**Crystals that contain fluorine: band gap and effective electron mass**

This file holds band gap and effective electron mass for 13 crystals that contain fluorine. The values come from PBE calculations run in VASP. The crystal structures were relaxed with PBEsol before these calculations.

| crystal | band gap (eV) | electron mass (mₑ) |
|---|---|---|
| Rb2MgF4 (I4/mmm) | 6.56 | 0.49 |
| BeF2 (P3_121) | 8.40 | 0.66 |
| Ca4BrClF6 (Pm) | 5.17 | 0.58 |
| CdF2 (P3_121) | 2.25 | 0.36 |
| Rb2MnF4 (I4/mmm) | 2.35 | 0.49 |
| SrZnNF (P4/nmm) | 1.43 | 0.30 |
| BaF2 (Pnma) | 7.15 | 0.78 |
| K2Na3F5 (I4/mmm) | 5.94 | 0.58 |
| ZnCd2F6 (Immm) | 3.10 | 0.38 |
| SrZnPF (P4/nmm) | 0.89 | 0.25 |
| PbF2 (Pnma) | 4.32 | 0.88 |
| KAlAgF5 (Pmmm) | 3.18 | 0.66 |
| NaSbF6 (Fm-3m) | 4.99 | 0.90 |

Sorting by band gap roughly sorts by effective electron mass too. Crystals with a larger band gap mostly have a larger effective electron mass. The trend does not hold for Rb2MgF4 and PbF2. Band gap: 6.56 eV for Rb2MgF4, 4.32 eV for PbF2. Effective electron mass: 0.49 mₑ for Rb2MgF4, 0.88 mₑ for PbF2. So Rb2MgF4 has the larger band gap, but its effective electron mass is smaller. Among these crystals, the band gap of BeF2 is largest, at 8.40 eV. The band gap of SrZnPF is smallest, at 0.89 eV.